For 13 crystals of space group P-6m2, the Poisson's ratio and density were computed with PBE. The program used was CP2K. The table summarises the results. Only the mean atomic mass is not a calculated quantity here, as it follows from the formula.

| crystal | Poisson's ratio | density (g/cm³) | mean atomic mass (u) |
|---|---|---|---|
| PtRu5 | 0.28 | 13.727 | 117 |
| WN2 | 0.23 | 12.222 | 71 |
| WP2 | 0.27 | 8.152 | 82 |
| Al3Ir | 0.37 | 7.334 | 68 |
| LuGaIn2O6 | 0.34 | 7.079 | 57 |
| ScGaIn2O6 | 0.32 | 5.750 | 44 |
| Y2Te2O | 0.34 | 5.329 | 90 |
| Y4As2Se3 | 0.33 | 4.896 | 82 |
| Y2Te2S | 0.35 | 4.522 | 93 |
| KSn2AsBr2 | 0.30 | 4.353 | 85 |
| LaScO3 | 0.37 | 4.058 | 46 |
| SrScGeH | 0.26 | 3.990 | 52 |
| LaYAl6 | 0.24 | 3.832 | 49 |

For the crystals listed, Poisson's ratio and density appear to be unrelated. Averaged over the 4 crystals that contain oxygen, the Poisson's ratio comes to 0.34, compared with 0.29 for the others.